Volume per atom and Debye temperature of crystals of three elements

Each row of the table is one of 13 crystals of three elements, and the columns give the volume per atom and Debye temperature. All values come from calculations with PET-OMAD-S, run in UPET 0.3.1.

```
crystal,volume per atom (Å³),elastic Debye temperature (K)
Ti2MoN3 (I4/mmm),9.5,658.7
ReMoO6 (P4mm),13.4,605.7
LaCo2Si2 (I4/mmm),15.5,462.9
HfWO4 (Pc),10.8,430.6
ScAlIr2 (P4/mmm),14.7,380.4
CaZrIr4 (Pmma),17.0,309.1
TaCu2Ir (P4/mmm),13.7,302.4
NbCoSb (half-Heusler),17.1,300.2
MgGeAs2 (I-42d),24.6,278.0
Y3Cu2Au (P-3m1),20.9,247.8
MgCd7Si4 (P-43m),21.4,210.0
Ca2SbCl (P3m1),32.8,176.1
Ba2SrHg3 (P-3m1),32.9,140.0
```

In most cases, a crystal whose Debye temperature is higher has a volume per atom that is smaller, although there are exceptions. Compare LaCo2Si2 with TaCu2Ir. Although LaCo2Si2 has the higher Debye temperature (462.9 K, against 302.4 K for TaCu2Ir), its volume per atom of 15.5 Å³ is larger than the 13.7 Å³ of TaCu2Ir. Of all crystals in the table, Ti2MoN3 has the highest Debye temperature (658.7 K) and Ba2SrHg3 the lowest (140.0 K).